## Outward shift of the neighbours and maximum shift of a host atom in point defects in crystals that contain aluminium

This table covers 10 point defects in crystals that contain aluminium. For each, it gives the outward shift of the neighbours and maximum shift of a host atom. We calculated them with PET-OMat-S in UPET.

\begin{tabular}{lrrrr}
\hline
crystal & crystal structure & defect & mean outward shift of neighbours (Å) & max. shift of a host atom (Å) \\
\hline
La2AlFeO6 & R-3 & Fe-on-La antisite, cell of 40 atoms & -0.4 & 0.378 \\
MnAlCu2 & Heusler & Cu vacancy, cell of 31 atoms & -0.1 & 0.083 \\
LiAlO2 & P4\_12\_12 & Al vacancy, cell of 31 atoms & 0.2 & 0.339 \\
TaAl3 & I4/mmm & Ta-on-Al antisite (site 2 of 2), cell of 36 atoms & 0.0 & 0.066 \\
Al4As3P & P-43m & Al-on-P antisite, cell of 64 atoms & 0.2 & 0.177 \\
AlBN2 & – & B-on-Al antisite, sheet, cell of 32 atoms & -0.2 & 0.288 \\
Ti6AlTlN2 & Fm-3m & Tl vacancy, cell of 39 atoms & -0.1 & 0.069 \\
Al3Pd5 & Pbam & Al-on-Pd antisite (next to 6 Al and 7 Pd), cell of 32 atoms & 0.0 & 0.259 \\
Al3Ga2InN6 & Cm & Ga vacancy (site 1 of 2), cell of 23 atoms & 0.2 & 0.231 \\
TiAlNi6 & P4/mmm & Ti-on-Al antisite, cell of 32 atoms & 0.0 & 0.016 \\
\hline
\end{tabular}

The smallest maximum shift of a host atom belongs to the Ti-on-Al antisite in TiAlNi6 (0.016 Å). The largest belongs to the Fe-on-La antisite in La2AlFeO6 (0.378 Å). The maximum shift of a host atom and the outward shift of the neighbours show no clear relation in this table.